For 10 crystals that contain nitrogen, the mean nearest-neighbour distance and Fermi velocity were calculated with LDA, using VASP 6.6.1, and are collected in the table that follows.

| crystal | mean nearest-neighbour distance (Å) | mean Fermi velocity (×10⁵ m/s) |
|---|---|---|
| NbN (wurtzite) | 1.9629 | 3.4 |
| TaRuCN (P4/mmm) | 2.1433 | 4.1 |
| HfTiN2 (P-6m2) | 2.1521 | 5.3 |
| HfTiN2 (R-3m) | 2.1531 | 6.7 |
| ZrMoCN (P3m1) | 2.1779 | 3.8 |
| TaNbCN (P4/mmm) | 2.1937 | 8.5 |
| HfNbN2 (P-6m2) | 2.1967 | 4.8 |
| TaNbCN (P3m1) | 2.2204 | 3.8 |
| ZrTaCN (P3m1) | 2.2441 | 3.0 |
| Hf2CN (P-3m1) | 2.2593 | 5.5 |

The mean nearest-neighbour distance ranges from 1.9629 Å for NbN to 2.2593 Å for Hf2CN. No clear tendency links the Fermi velocity with the mean nearest-neighbour distance in this set of crystals. It should be borne in mind that calculations of this kind do not show whether all of these crystals can be made. Some of them exist only on paper.